For 9 films with (001) faces that contain oxygen, the following table gives the maximum atomic spin moment and surface energy as calculated with PBEsol in VASP 6.6.1.

```
crystal          crystal structure    film  max. spin moment of an atom (μB)  surface energy (J/m²)
GdNbO4(001)                 I4_1/a  11.0 Å                               6.8                    0.9
Na2LiNi3O6(001)                P-1  18.6 Å                               0.8                    0.5
MnO(001)                 rock salt   4.3 Å                               4.3                    0.6
Fe2CoO3(001)                I4/mmm   6.3 Å                               3.6                    0.7
HfVO4(001)                    P2_1  14.9 Å                               1.1                    2.5
CrO2(001)                 P4_2/mnm   5.8 Å                               2.6                    1.4
EuO(001)                 rock salt   9.9 Å                               6.6                    0.7
YCrO3(001)                    Pnma  10.4 Å                               2.7                    1.7
Mn2CoO3(001)                  Immm  13.4 Å                               4.2                    1.5
```

Of all the crystals in the table, GdNbO4(001) has the largest maximum atomic spin moment at 6.8 μB, while Na2LiNi3O6(001) has the smallest maximum atomic spin moment at 0.8 μB. For these crystals, the maximum atomic spin moment and the surface energy appear to vary independently of each other.